This table holds change in volume per atom, substitution energy and maximum atomic spin moment for 6 point defects in crystals that contain tungsten. The calculations used PBE+D3(BJ) as implemented in the unnamed code.

| crystal | crystal structure | defect | change in volume (%) | substitution energy (eV) | max. spin moment of an atom (μB) |
|---|---|---|---|---|---|
| W3MoS8 | Imm2 | Fe-doped, cell of 48 atoms | −0.3 | 3.016 | 1.15 |
| TaWSe3S | P3m1 | V-doped, cell of 24 atoms | −1.2 | 0.449 | 0.90 |
| W2SeS3 | C2/m | Fe-doped, cell of 24 atoms | −0.4 | 2.420 | 1.77 |
| WMoSe2S2 | P-6m2 | Fe-doped, cell of 24 atoms | −0.5 | 2.812 | 1.85 |
| NbWSeS3 | P3m1 | Cr-doped, cell of 24 atoms | −1.7 | 0.927 | 1.32 |
| VWO4 | P-6m2 | As-doped, cell of 24 atoms | 5.8 | 4.440 | 0.42 |

Across the table, the change in volume per atom ranges from −1.7 % for Cr-doped NbWSeS3 to 5.8 % for As-doped VWO4. The change in volume per atom and the substitution energy mostly go together: a larger change in volume per atom usually means a higher substitution energy. V-doped TaWSe3S is an exception. Its change in volume per atom is larger than that of Cr-doped NbWSeS3 (−1.2 % against −1.7 %), but its substitution energy is lower (0.449 eV against 0.927 eV).